# Computed volume per atom, band gap on the k-point mesh and formation energy for crystals that contain chromium

Using PBE+U in VASP, we calculated the volume per atom, band gap on the k-point mesh and formation energy of 14 crystals that contain chromium, and the results are listed below. Gaps under 0.1 eV are given as zero.

| crystal | structure | volume per atom (Å³) | gap on the k-point mesh (eV) | formation energy (eV/atom) |
|---|---|---|---|---|
| Li4Mn3Cr3O12 | F222 | 9.7 | 0.0 | -2.17 |
| LiCr3Co2O8 | R3m | 10.3 | 0.0 | -2.00 |
| Zn4CrGaO7 | P6_3/mmc | 11.7 | 1.4 | -1.97 |
| CaCr4CdO8 | Pmmn | 12.2 | 2.8 | -2.39 |
| CrInCo2O5 | P6_3/mmc | 12.6 | 1.0 | -1.63 |
| Na2Cr3BiO8 | R-3m | 12.7 | 0.7 | -2.05 |
| LiCr4TlO9 | C2/m | 13.0 | 0.0 | -1.89 |
| Na2CrCoF7 | C2/m | 13.2 | 2.9 | -2.88 |
| BaCrCuF7 | C2 | 13.8 | 0.4 | -3.06 |
| Ba4CrW2O12 | R-3m | 14.1 | 0.5 | -2.76 |
| Cr6WO12 | R-3 | 14.8 | 1.3 | -1.91 |
| Cr2Pb4O7 | Cmce | 16.2 | 1.3 | -1.65 |
| CsCrGeO4 | Pna2_1 | 18.7 | 1.6 | -2.07 |
| Rb3CrO3 | P2_13 | 25.2 | 1.1 | -1.69 |

No clear pattern connects formation energy with volume per atom across the table.